Crystals that contain sulfur: elastic constant C13, elastic constant C12 and Young's modulus

For 7 crystals that contain sulfur, the elastic constant C13, elastic constant C12 and Young's modulus were calculated with PET-OMat-S, using UPET, and the results are collected in the following table.

| crystal | C13 (GPa) | C12 (GPa) | Young's modulus (GPa) |
|---|---|---|---|
| PrVSO2 (P4/mmm) | 35.9 | 141 | 144 |
| Mg2Zn4SeS5 (P3m1) | 36.7 | 44 | 67 |
| BaSnS2 (R-3m) | 35.1 | 27 | 61 |
| MgHgS2 (I-42d) | 45.8 | 46 | 48 |
| CdHgS2 (P3m1) | 35.5 | 43 | 44 |
| Cd3HgTe3S (P3m1) | 24.5 | 30 | 36 |
| Mg4Cu4Se3S5 (R3m) | 43.5 | 51 | 24 |

The table shows a broad tendency for the elastic constant C13 to follow the elastic constant C12: where the elastic constant C12 is higher, the elastic constant C13 is usually higher too. PrVSO2 departs from this tendency. Its elastic constant C12 is higher than that of MgHgS2 (141 GPa against 46 GPa), yet its elastic constant C13 is lower (35.9 GPa against 45.8 GPa).